Computed formation energy, bulk modulus, Young's modulus and transverse speed of sound for crystals of space group Pmn2_1

In the following table, 10 crystals of space group Pmn2_1 are compared by their formation energy, bulk modulus, Young's modulus and transverse speed of sound, as calculated with PET-OMat-S in UPET 0.3.1.

```
crystal     formation energy (eV/atom)  bulk modulus (GPa)  Young's modulus (GPa)  transverse speed of sound (km/s)
Ta2NbCrP4                        −0.76              181.08                    256                               3.4
In2SbAs                          −0.16               42.23                     56                               2.0
RuAsP                            −0.48              162.17                    257                               3.8
Al2SbAs                          −0.29               56.95                     85                               2.9
PdRuSi2                          −0.58              184.68                    243                               3.5
TiWN                             −0.86              259.20                    327                               3.4
Ti2CoNiGe2                       −0.64              155.40                    190                               3.2
ZrCoSi2                          −0.64              156.55                    178                               3.4
Ga2SbAs                          −0.22               50.93                     81                               2.5
NiIrGe                           −0.19              197.07                    139                               1.9
```

There is a general tendency for the transverse speed of sound to be higher when the Young's modulus is higher. Against this tendency, the transverse speed of sound of TiWN is lower than that of PdRuSi2, 3.4 km/s as opposed to 3.5 km/s, even though TiWN has the higher Young's modulus of the two (327 GPa as opposed to 243 GPa). The 3 crystals that contain antimony have a mean transverse speed of sound of 2.5 km/s, compared with 3.2 km/s for the rest.